## A table of change in volume per atom and distance to the site's neighbours for copper-doped crystals

In this example we consider 7 copper-doped crystals. For each of them the change in volume per atom and distance to the site's neighbours were calculated at the PET-OMat-S level using UPET 0.3.1, and the results are collected in the following table.

```
crystal,crystal structure,defect,change in volume (%),mean distance to neighbours (Å)
LiMnAs,P4/nmm,"Cu-doped, cell of 24 atoms",-0.4,2.7206
MnCoSb4,P2/m,"Cu-doped, cell of 24 atoms",1.1,2.6643
Fe2Co3Ni3,Pmmm,"Cu-doped, cell of 32 atoms",0.4,2.5179
NiS,rock salt,"Cu-doped, cell of 28 atoms",0.9,2.4687
HgCdSe2,P-4m2,"Cu-doped, +0.5% biaxial strain in the (001) plane, cell of 32 atoms",-2.0,2.4567
CdS,wurtzite,"Cu-doped, cell of 36 atoms",-2.0,2.3515
ZrHfO4,Cmmm,"Cu-doped, cell of 24 atoms",-2.2,2.0410
```

Among these crystals, the change in volume per atom is largest for Cu-doped MnCoSb4 and smallest for Cu-doped ZrHfO4, with values of 1.1 % and -2.2 % respectively. In most cases, a crystal whose distance to the site's neighbours is larger also has a change in volume per atom that is larger. The trend does not hold for Cu-doped LiMnAs and Cu-doped NiS. Although the distance to the site's neighbours of Cu-doped LiMnAs is larger (2.7206 Å compared with 2.4687 Å), its change in volume per atom of -0.4 % is smaller than the 0.9 % of Cu-doped NiS.